For 10 crystals of two elements, the bulk modulus and volume per atom were calculated with PBEsol using CP2K 2026.2. The results are collected in the following table.

\begin{tabular}{lrrr}
\hline
crystal & structure & bulk modulus (GPa) & volume per atom (Å³) \\
\hline
LiZn & CsCl type & 40 & 13.96 \\
PtAs & NiAs type & 159 & 17.92 \\
SiGe2 & Cmcm & 72 & 22.46 \\
CuCl & zinc blende & 64 & 18.54 \\
TaB2 & P6/mmm & 312 & 9.01 \\
CdF2 & fluorite & 108 & 13.16 \\
HgTe & wurtzite & 42 & 35.64 \\
SrGa2 & P6/mmm & 45 & 25.18 \\
IrO2 & Pa-3 & 327 & 9.58 \\
LuB6 & Pm-3m & 174 & 9.59 \\
\hline
\end{tabular}

Crystals with a higher bulk modulus tend to have a smaller volume per atom. Comparing SiGe2 with LiZn gives a counterexample. The bulk modulus is higher for SiGe2 (72 GPa against 40 GPa), while the volume per atom is larger (22.46 Å³ against 13.96 Å³). The bulk modulus ranges from 40 GPa for LiZn to 327 GPa for IrO2.